### Calculated formation energy, volume per atom and density of crystals that contain germanium

Below you will find 11 crystals that contain germanium, each with its formation energy, volume per atom and density. These numbers were calculated, not measured: the method is WC, and the program is GPAW.

| crystal | structure | formation energy (eV/atom) | volume per atom (Å³) | density (g/cm³) |
|---|---|---|---|---|
| Fe2CoGe | F-43m | -0.1875 | 11.32 | 8.921 |
| MgGeN2 | P3m1 | -0.4427 | 12.03 | 4.311 |
| ZrCo6Si4Ge2 | P3m1 | -0.5783 | 12.18 | 7.368 |
| ZrCo6Si2Ge4 | P-6m2 | -0.4928 | 12.53 | 8.070 |
| ZrCo6Ge6 | P6/mmm | -0.4074 | 12.89 | 8.729 |
| TiMoGe4 | P4/mmm | -0.3059 | 15.29 | 7.863 |
| NbMoGe4 | P4/mmm | -0.3002 | 15.47 | 8.578 |
| Be2GeSnAs4 | I-4 | -0.1624 | 20.86 | 5.065 |
| GeSn2C | P3m1 | 0.6324 | 21.74 | 6.150 |
| SiGe3 | P-4m2 | 0.0150 | 22.18 | 4.605 |
| GeSn2Pb | P3m1 | 0.1707 | 32.90 | 6.527 |

The largest volume per atom belongs to GeSn2Pb (32.90 Å³), and the smallest to Fe2CoGe (11.32 Å³). As a general tendency, the volume per atom is larger where the formation energy is higher.

Here is one case that does not fit: the formation energy is -0.1875 eV/atom for Fe2CoGe and -0.4928 eV/atom for ZrCo6Si2Ge4, while the volume per atom is 11.32 Å³ for Fe2CoGe and 12.53 Å³ for ZrCo6Si2Ge4, so Fe2CoGe has the smaller volume per atom of the two. We can split the table into two groups: 3 crystals that contain tin, with a mean volume per atom of 25.17 Å³, and the rest, with a mean of 14.24 Å³.